The table below lists the band gaps of 7 crystals of three elements, calculated with LDA in ABINIT. The starting point for these calculations was a set of structures already relaxed with r2SCAN. The mean atomic mass listed in the table follows from the formula of each crystal and does not depend on the calculations.

```
crystal,structure,band gap (eV),mean atomic mass (u)
Ca4Bi2O,I4/mmm,0.77,85
Ti3TaC2,P6_3/mmc,0.00,58
YTaO4,I-4m2,2.50,56
K2SeBr6,Fm-3m,1.45,71
Tl2SnCl6,Fm-3m,2.20,82
BaTiO3,P4mm,1.77,47
ScInN2,P4/mmm,0.45,47
```

The band gap is largest for YTaO4, where it reaches 2.50 eV, and smallest for Ti3TaC2, where it comes to 0.00 eV. Setting the band gap beside the mean atomic mass, we see no recognizable trend in the values of this table.